Calculated transverse speed of sound, bulk modulus and longitudinal speed of sound for crystals that contain carbon

Each of the 12 crystals that contain carbon in the table has its transverse speed of sound, bulk modulus and longitudinal speed of sound listed, as calculated with PET-MAD-S 1.6 in UPET.

```
crystal             transverse speed of sound (km/s)  bulk modulus (GPa)  longitudinal speed of sound (km/s)
SiC (NiAs type)                                 6.92               251.4                               11.26
Si5C7 (P1)                                      6.66               200.3                               10.91
Nb2Si2CN (P4mm)                                 3.87               222.7                                7.40
TaNbC2 (P2/m)                                   3.45               233.3                                6.09
Y6AlGaC2 (Fm-3m)                                3.72                87.1                                6.08
Ta4NbMoC6 (Cm)                                  3.34               256.6                                5.97
HfNbW4C6 (P3m1)                                 3.15               289.3                                5.85
HfTaC2 (P4/mmm)                                 3.41               241.0                                5.77
HfTaC2 (Pm)                                     3.38               237.1                                5.71
Hf3TiAl2C2 (P-6m2)                              3.60               132.8                                5.71
Ta3Nb3CN2 (P3)                                  2.95               227.2                                5.57
Hf6AlSiC4 (P-6m2)                               3.24               158.2                                5.33
```

The transverse speed of sound and the longitudinal speed of sound tend to rise together: a higher transverse speed of sound usually comes with a higher longitudinal speed of sound. Compare Hf3TiAl2C2 with Ta4NbMoC6. With 3.60 km/s, Hf3TiAl2C2 has a higher transverse speed of sound than Ta4NbMoC6 (3.34 km/s), and still its longitudinal speed of sound of 5.71 km/s is lower than that of Ta4NbMoC6, which is 5.97 km/s. For the 4 crystals that contain silicon, the mean longitudinal speed of sound is 8.72 km/s. For all other crystals it is 5.84 km/s. The highest longitudinal speed of sound in the table belongs to SiC, at 11.26 km/s. At the other end is Hf6AlSiC4, with 5.33 km/s.